This table covers 8 crystals that contain tellurium. For each one it gives the effective electron mass, band gap and effective hole mass. We calculated these with PBE+D3, using GPAW 26.7.0. The relaxation of the structures was done beforehand, with PBE.

| crystal | electron mass (mₑ) | band gap (eV) | hole mass (mₑ) |
|---|---|---|---|
| CsKTe3 (Cmc2_1) | 0.63 | 0.441 | 0.973 |
| Li2CuTeS3I (Cm) | 0.38 | 1.087 | 0.783 |
| Sn4TeSeS6 (Cm) | 0.37 | 0.323 | 0.748 |
| KNaTe2H2 (Pm) | 0.31 | 2.168 | 0.647 |
| MgCd2TeSe2 (P3m1) | 0.09 | 0.690 | 0.268 |
| MgZnCdTe3 (P3m1) | 0.09 | 0.903 | 0.235 |
| ZnCd2TeSe2 (P3m1) | 0.06 | 0.526 | 0.160 |
| Zn2Cd4Te3Se3 (Cm) | 0.06 | 0.467 | 0.157 |

In this table, the effective electron mass and the band gap do not seem to be related. 4 crystals in the table contain selenium. Their mean band gap is 0.502 eV. The other crystals have a mean band gap of 1.150 eV.